## Point defects in crystals that contain selenium and their defect formation energy, maximum shift of a host atom and gap between filled and empty levels

The table lists 12 point defects in crystals that contain selenium. For each crystal it gives the defect formation energy, maximum shift of a host atom and gap between filled and empty levels. All values were calculated with PBE in VASP.

```
crystal,crystal structure,defect,defect formation energy (eV),max. shift of a host atom (Å),gap between filled and empty levels (eV)
Li3PSe2S2,Fmm2,"Se-on-S antisite, cell of 32 atoms",0.3,0.14,2.19
Sc4Se3S3,–,"Se-on-S antisite (6-fold site), sheet, cell of 20 atoms",0.3,0.07,1.48
ZnCd3SeS3,P3m1,"Se-on-S antisite (site 2 of 3), cell of 32 atoms",0.1,0.11,1.05
Cd3Te2Se,P3m1,"Se vacancy, cell of 23 atoms",2.5,0.80,0.86
ScSb3Te4Se2,–,"Te-on-Se antisite (3-fold site), sheet, cell of 20 atoms",0.5,0.18,0.81
Zn2Cd4Se3S3,P3m1,"Zn interstitial, cell of 37 atoms",1.8,0.11,0.32
Li8SeS3,Pm-3m,"Li-on-Se antisite, cell of 48 atoms",6.5,0.14,0.00
Bi2SeO2,I4/mmm,"Se vacancy, cell of 24 atoms",2.5,0.04,0.00
PbSe,rock salt,"Pb-on-Se antisite, cell of 32 atoms",3.8,0.09,0.00
Mg4TeSeS2,P3m1,"Mg vacancy (next to 3 S and 1 Te), cell of 31 atoms",4.5,0.33,0.00
Sb6Te8Se,Cm,"Sb vacancy (site 1 of 6), cell of 29 atoms",1.7,0.21,0.00
BiSbTe2Se,–,"Bi vacancy, sheet, cell of 34 atoms",2.7,0.58,0.00
```

The highest defect formation energy belongs to the Li-on-Se antisite in Li8SeS3, with 6.5 eV. The lowest belongs to the Se-on-S antisite in ZnCd3SeS3, with 0.1 eV. The defect formation energy mostly falls as the gap between filled and empty levels grows. A few crystals may break this pattern. Compare the Se vacancy in Cd3Te2Se with the Sb vacancy in Sb6Te8Se. The gap between filled and empty levels is larger for the Se vacancy in Cd3Te2Se, at 0.86 eV against 0.00 eV. The defect formation energy of the Se vacancy in Cd3Te2Se, 2.5 eV, is nevertheless higher than that of the Sb vacancy in Sb6Te8Se, 1.7 eV.

All defects here carry no charge. The energies refer to exchange of atoms with the pure elements.